This table summarizes calculated values of maximum atomic spin moment and gap between filled and empty levels for 6 point defects in crystals that contain zirconium. Each value comes from PW91, as implemented in SIESTA. The geometries were taken from an earlier relaxation with PBEsol.

| crystal | crystal structure | defect | max. spin moment of an atom (μB) | gap between filled and empty levels (eV) |
|---|---|---|---|---|
| ZrHfO4 | P2_1 | 6.25% N | 0.66 | 0.65 |
| Zr3Ti2Pb5O15 | Cm | Al-doped, cell of 25 atoms | 0.62 | 0.60 |
| ZrHfTi2O8 | I-4m2 | Ti vacancy (site 2 of 2), cell of 35 atoms | 0.72 | 0.26 |
| ZrHfSi2O8 | I-4 | Cl-doped, cell of 24 atoms | 0.54 | 0.07 |
| ZrS2 | – | S vacancy, sheet, cell of 35 atoms | 0.00 | 0.00 |
| Zr3HfO8 | P-4m2 | 8.33% La | 0.08 | 0.00 |

- Of all entries, the Ti vacancy in ZrHfTi2O8 shows the largest maximum atomic spin moment and the S vacancy in ZrS2 the smallest.
- On the whole, the maximum atomic spin moment is larger where the gap between filled and empty levels is larger, although the trend is not strict.
- Not every pair follows this pattern. Although ZrHfO4 with 6.25% N has a larger gap between filled and empty levels than the Ti vacancy in ZrHfTi2O8, 0.65 eV versus 0.26 eV, its maximum atomic spin moment of 0.66 μB is smaller than that of the Ti vacancy in ZrHfTi2O8, which is 0.72 μB.